Calculated mean nearest-neighbour distance, work function and density of states near the Fermi level of films that contain tantalum

The table lists 11 films that contain tantalum with their mean nearest-neighbour distance, work function and density of states near the Fermi level. All values come from PBE calculations run in VASP.

| crystal | crystal structure | film | mean nearest-neighbour distance (Å) | work function (eV) | DOS within 0.2 eV of the Fermi level (states/eV per atom) |
|---|---|---|---|---|---|
| TiTa2Mo3(100) | – | 10 Å, Ti at the surface | 2.6950 | 3.6 | 1.2 |
| TaMo(100) | Cmmm | 6.5 Å | 2.6518 | 3.9 | 1.8 |
| TaWMo(110) | Fmm2 | 6.6 Å | 2.6435 | 4.0 | 1.1 |
| Ta2NbCN2(010) | Amm2 | 9.2 Å | 2.0585 | 4.5 | 0.5 |
| TiTaSi2(100) | – | 7 Å, Ti at the surface | 2.5867 | 4.1 | 0.7 |
| TiTa2Si6(001) | C222 | 13.2 Å | 2.5784 | 4.1 | 0.6 |
| TaNb2C3(001) | Immm | 4.8 Å | 2.1806 | 3.9 | 0.6 |
| ZrTaSi4(001) | – | 9 Å, Zr at the surface | 2.5844 | 3.5 | 0.6 |
| TaWN2(010) | Pmc2_1 | 17.5 Å | 2.1821 | 4.4 | 0.4 |
| TaC(001) | rock salt | 13.4 Å | 2.1836 | 3.6 | 0.3 |
| TiTaNb2Tc4(110) | – | 9 Å, Ti at the surface | 2.6517 | 4.4 | 0.9 |

TaMo(100) has the highest density of states near the Fermi level here, 1.8 states/eV per atom. TaC(001) has the lowest, 0.3 states/eV per atom. Put the density of states near the Fermi level next to the mean nearest-neighbour distance. Where the density of states near the Fermi level is higher, the mean nearest-neighbour distance is mostly larger as well. Compare Ta2NbCN2(010) with TaC(001). The density of states near the Fermi level is 0.5 states/eV per atom for Ta2NbCN2(010) and 0.3 states/eV per atom for TaC(001). The mean nearest-neighbour distance is 2.0585 Å for Ta2NbCN2(010) and 2.1836 Å for TaC(001). So here the trend breaks, since the mean nearest-neighbour distance of Ta2NbCN2(010) is smaller.